Calculated values of Young's modulus, Poisson's ratio and longitudinal speed of sound follow for 13 crystals that contain zirconium. Method: PBEsol. Program: VASP 6.6.1.

| crystal | Young's modulus (GPa) | Poisson's ratio | longitudinal speed of sound (km/s) |
|---|---|---|---|
| ZrCo2Sn (Heusler) | 214.00 | 0.29 | 5.574 |
| ZrWMoO8 (Cm) | 46.10 | 0.13 | 3.259 |
| ZrSe (NiAs type) | 201.23 | 0.24 | 5.710 |
| Zr3Ga (Cu3Au type) | 144.72 | 0.28 | 5.066 |
| YZrB4 (Pmmm) | 456.16 | 0.14 | 9.165 |
| ZrSeO (P4/nmm) | 218.98 | 0.27 | 6.246 |
| MgZr2As3Cl (P4/mmm) | 113.61 | 0.28 | 5.322 |
| BaZrO3 (cubic perovskite) | 245.55 | 0.25 | 6.849 |
| ZrGeO4 (R-3m) | 174.43 | 0.37 | 6.967 |
| ZrTiSi2 (Pmmm) | 135.03 | 0.33 | 6.254 |
| Zr3HfN4 (Pm-3m) | 411.75 | 0.25 | 7.410 |
| Zr2HfN3 (P-3m1) | 412.97 | 0.25 | 7.194 |
| ZrNbNO3 (P2_1) | 269.27 | 0.30 | 7.659 |

Of the crystals listed, YZrB4 has the highest longitudinal speed of sound (9.165 km/s). The lowest belongs to ZrWMoO8 (3.259 km/s). A higher longitudinal speed of sound tends to go with a higher Young's modulus, though not in every case. ZrGeO4 and ZrSeO are an exception. The longitudinal speed of sound of ZrGeO4, 6.967 km/s, exceeds that of ZrSeO, 6.246 km/s, yet the Young's modulus of ZrGeO4 is lower: 174.43 GPa against 218.98 GPa. Among the crystals, the 3 that contain nitrogen average 7.421 km/s in longitudinal speed of sound. The others average 6.041 km/s.